**Calculated volume per atom and density of crystals that contain germanium**

Calculations with r2SCAN in VASP have given us the volume per atom and density of 11 crystals that contain germanium, which are set out in the table below. The mean atomic mass in the table is not a result of the calculations but follows directly from the formula.

```
crystal         structure  volume per atom (Å³)  density (g/cm³)  mean atomic mass (u)
GePb6C5              Pmm2                20.584            9.249                114.66
GeSnTe2              Imma                29.500            6.284                111.63
Hf3Rh3Si2Ge           P-6                15.774           11.380                108.11
In2Ge        antifluorite                26.544            6.303                100.76
Ta3Si4Ge2              C2                14.983            9.857                 88.94
Si3Ge4Pb               Cm                23.480            5.145                 72.75
Zr4Ni7Ge6           Im-3m                14.472            8.177                 71.27
Si2Ge5Sn            P-42m                23.394            4.774                 67.25
GePb2O6              C222                22.043            4.880                 64.78
Mg2AgGe             F-43m                18.949            5.019                 57.28
MgCdGe2O4            P4mm                14.995            4.789                 43.25
```

In most cases, the crystals whose mean atomic mass is higher are also those whose density is higher. Against this trend, GeSnTe2 combines a higher mean atomic mass than Ta3Si4Ge2 (111.63 u versus 88.94 u) with a density that is lower (6.284 g/cm³ versus 9.857 g/cm³).

Although the atoms of GeSnTe2 are heavier, it is the less dense of the two because they take up more room, with a volume per atom of 29.500 Å³ against 14.983 Å³ for Ta3Si4Ge2. Since density is the mean atomic mass divided by the volume per atom, the larger volume accounts for the result. The highest density in the table belongs to Hf3Rh3Si2Ge (11.380 g/cm³), and the lowest to Si2Ge5Sn (4.774 g/cm³).